**The longitudinal speed of sound, transverse speed of sound, Young's modulus and Poisson's ratio of crystals of three elements**

The table below holds the longitudinal speed of sound, transverse speed of sound, Young's modulus and Poisson's ratio of 15 crystals of three elements. All values were calculated with PBEsol in the unnamed code.

```
crystal,structure,longitudinal speed of sound (km/s),transverse speed of sound (km/s),Young's modulus (GPa),Poisson's ratio
KGdTe2,R-3m,3.107,1.79,43.1,0.251
In2BiAs,P-4m2,3.231,1.67,47.5,0.319
Pb2SeS,P4/mmm,3.498,1.98,79.6,0.266
In4BiAs3,P-43m,3.591,1.90,57.5,0.305
AlCuPt2,I4/mmm,4.751,2.37,219.5,0.335
Li9Sb2As,Immm,4.763,3.00,69.1,0.170
ZnCdO2,Cm,4.990,2.02,72.8,0.402
LuIn3C3,P6_3/mmc,5.242,3.09,198.4,0.233
Li2ZrF6,P-31m,5.458,3.17,91.5,0.245
Ga3AsN2,I-4m2,5.853,3.10,149.2,0.305
Al3Ni2Rh,P4/mmm,6.688,3.63,232.0,0.291
TiTaSi4,P2/c,7.173,4.38,310.4,0.203
Ti3CN2,P-3m1,10.263,6.21,499.8,0.212
Ti4C3N,Pm-3m,10.378,6.35,499.0,0.201
Si4GeC5,P3m1,10.865,6.81,417.5,0.176
```

Of the crystals listed, Ti3CN2 has the highest Young's modulus, at 499.8 GPa, and KGdTe2 the lowest Young's modulus, at 43.1 GPa. Crystals with a higher transverse speed of sound tend to have a higher Young's modulus as well. The tendency does not hold for Li2ZrF6 and AlCuPt2: the transverse speed of sound of Li2ZrF6 is higher (3.17 km/s against 2.37 km/s), but its Young's modulus, 91.5 GPa, is lower than that of AlCuPt2, 219.5 GPa. A further exception is Li9Sb2As. Its transverse speed of sound of 3.00 km/s is higher than that of Pb2SeS (1.98 km/s), yet its Young's modulus of 69.1 GPa is lower than the 79.6 GPa of Pb2SeS.